Films that contain silicon: work function and density of states near the Fermi level

We ran RPBE calculations in GPAW for 21 films that contain silicon and report their work function and density of states near the Fermi level in the following table. The relaxation of the structures was carried out with PBEsol, before the calculations reported here.

```
crystal,crystal structure,film,work function (eV),DOS within 0.2 eV of the Fermi level (states/eV per atom)
NaAlSi(100),P4/nmm,16.4 Å,3.296,0.086
TaSi3C4(11-20),P3m1,7.8 Å,4.053,0.164
NiSi2(110),fluorite,11.5 Å,4.500,0.254
SnGeSiC(11-20),P3m1,5.6 Å,4.773,0.288
MgSi(010),P-1,17.3 Å,3.112,0.292
W2MoSi5Ge(100),–,"12 Å, Ge at the surface",4.457,0.353
Ni2SiGe(100),–,"9 Å, Ge at the surface",4.474,0.373
W2MoSi5As(100),–,"12 Å, As at the surface",4.334,0.415
NiSi(100),–,"10 Å, Si at the surface",4.710,0.425
RuSi(110),CsCl type,8.2 Å,4.759,0.434
Hf2Ti3Si10(001),–,"11 Å, Hf at the surface",3.370,0.459
ZrTiSi4(010),Amm2,9.0 Å,4.244,0.488
WMo2Si6(001),Immm,9.6 Å,4.658,0.497
WMoSi4(100),C2/m,7.8 Å,4.390,0.531
TiWSi4(010),Amm2,10.0 Å,4.451,0.565
ZrCuSiAs(100),P4/nmm,5.5 Å,4.406,0.600
Co3Pt2Si4(110),–,"11 Å, Pt at the surface",5.050,0.614
VSi2(0001),P6_222,4.2 Å,4.187,0.772
TiSi(001),Pnma,9.9 Å,3.975,0.831
TiVSi2(100),Immm,3.4 Å,3.533,0.945
ZnRu2Si(110),P4/mmm,8.2 Å,4.571,1.028
```

In this table, the density of states near the Fermi level and the work function show no clear relation.